Effective hole mass and effective electron mass of crystals that contain molybdenum

Here, 8 crystals that contain molybdenum are listed with their effective hole mass and effective electron mass. Each value was computed with r2SCAN in VASP 6.6.1. The structures used here come from an earlier relaxation with PBE+D3(BJ).

<table>
<tr><th>crystal</th><th>hole mass (mₑ)</th><th>electron mass (mₑ)</th></tr>
<tr><td>Mo2Se3S (P3m1)</td><td>1.1</td><td>0.64</td></tr>
<tr><td>WMoTe2Se2 (P3m1)</td><td>1.0</td><td>0.47</td></tr>
<tr><td>Mo2TeSeS2 (P3m1)</td><td>0.9</td><td>0.59</td></tr>
<tr><td>NbReMo2Se8 (Imm2)</td><td>0.9</td><td>0.66</td></tr>
<tr><td>MoSe2 (P6_3/mmc)</td><td>0.9</td><td>0.52</td></tr>
<tr><td>WMoSe4 (P-6m2)</td><td>0.8</td><td>0.49</td></tr>
<tr><td>MoSeS (P-6m2)</td><td>0.8</td><td>0.62</td></tr>
<tr><td>WMoO4 (P-6m2)</td><td>0.5</td><td>0.64</td></tr>
</table>

Of all crystals in the table, NbReMo2Se8 has the largest effective electron mass, at 0.66 mₑ. WMoTe2Se2 has the smallest effective electron mass, at 0.47 mₑ. The effective hole mass does not show a clear connection to the effective electron mass here.